# Computed band gap and formation energy for a set of crystals that contain sulfur

We start with 9 crystals that contain sulfur. Their band gap and formation energy were calculated with PBE in GPAW 26.7.0, and the table shows the results. The column with the mean atomic mass follows from the formula alone, not from the calculations.

```
crystal      structure  mean atomic mass (u)  band gap (eV)  formation energy (eV/atom)
Ba2SI2            Ibam                   112            2.7                       -1.96
Na2In2S3          C2/m                    53            1.4                       -0.85
HfPt2SnS8         C2/m                    79            0.6                       -0.62
Zn3Cd2Hg3S8       P3m1                    80            0.3                       -0.51
Cd4TeSe2S         Amm2                    96            0.2                       -0.57
Sn4Te3S5           R3m                    85            0.0                       -0.25
HgSbS2            R-3m                    97            0.0                       -0.08
Zn3SnS4         P4/mmm                    55            0.0                       -0.42
AgS3             Im-3m                    51            0.0                        0.28
```

Crystals with a higher formation energy tend to have a smaller band gap, although the trend is not strict. Zn3Cd2Hg3S8 and Cd4TeSe2S are an example that does not fit. Although the formation energy of Zn3Cd2Hg3S8 is higher (-0.51 eV/atom, versus -0.57 eV/atom for Cd4TeSe2S), its band gap is larger (0.3 eV, versus 0.2 eV).

As a rule, band gaps from PBE are smaller than measured band gaps.